For 10 crystals of space group I4/m, I give the density and volume per atom below. These are calculated values, obtained with SevenNet-l3i5 as implemented in SevenNet 0.13.0. The mean atomic mass needs no calculation. It is fixed by the formula.

| crystal | density (g/cm³) | volume per atom (Å³) | mean atomic mass (u) |
|---|---|---|---|
| Ca2TaAlO6 | 5.6 | 11.44 | 38.41 |
| Ta4N5 | 12.9 | 11.36 | 88.20 |
| NbPb2BiO6 | 8.8 | 15.41 | 81.23 |
| VW4N5 | 14.1 | 10.11 | 85.63 |
| Mg4ZnO5 | 4.1 | 9.76 | 24.26 |
| CuPb2TeO6 | 8.8 | 13.24 | 70.15 |
| Ba2SnPbO6 | 7.4 | 15.61 | 69.66 |
| Ca2ZrSnO6 | 4.8 | 13.35 | 38.61 |
| Rb2KScF6 | 3.2 | 19.10 | 36.90 |
| NiPt4 | 18.9 | 14.77 | 167.80 |

For volume per atom, the range runs from 9.76 Å³ for Mg4ZnO5 up to 19.10 Å³ for Rb2KScF6. Sorting by density does not bring the volume per atom into any recognisable order. Density depends on two quantities only: the mean atomic mass and the volume per atom. Dividing the first, in u, by the second, in Å³, and multiplying by 1.6605 yields g/cm³.